Calculated volume per atom, minimum optical phonon frequency and elastic constant C13, crystals of space group R3m that contain phosphorus

We calculate volume per atom, minimum optical phonon frequency and elastic constant C13 for 10 crystals of space group R3m that contain phosphorus with GFN1-xTB, running tblite 0.8.0, and list the results below.

\begin{tabular}{lrrr}
\hline
crystal & volume per atom (Å³) & min. optical phonon at Γ (cm⁻¹) & C13 (GPa) \\
\hline
Al3GaIn3P7 & 23.61 & 31.9 & 43 \\
Ga2In3As4P & 25.35 & 11.4 & 42 \\
Al4In3As3P4 & 23.32 & 10.8 & 43 \\
Al5AsP4 & 21.47 & 51.3 & 37 \\
Al8As5P3 & 21.52 & 32.1 & 39 \\
AlIn2As2P5 & 21.96 & 36.1 & 11 \\
Al4InP5 & 22.48 & 42.9 & 40 \\
In4BiAsP2 & 30.21 & 12.0 & 39 \\
Al3In2AsP4 & 23.36 & 27.4 & 41 \\
Al6GaP7 & 21.58 & 47.1 & 35 \\
\hline
\end{tabular}

The elastic constant C13 and the minimum optical phonon frequency tend to move in opposite directions: a higher elastic constant C13 usually comes with a lower minimum optical phonon frequency. Al3GaIn3P7 and In4BiAsP2 do not fit the tendency. With the higher elastic constant C13 (43 GPa against 39 GPa), Al3GaIn3P7 still has the higher minimum optical phonon frequency (31.9 cm⁻¹ against 12.0 cm⁻¹).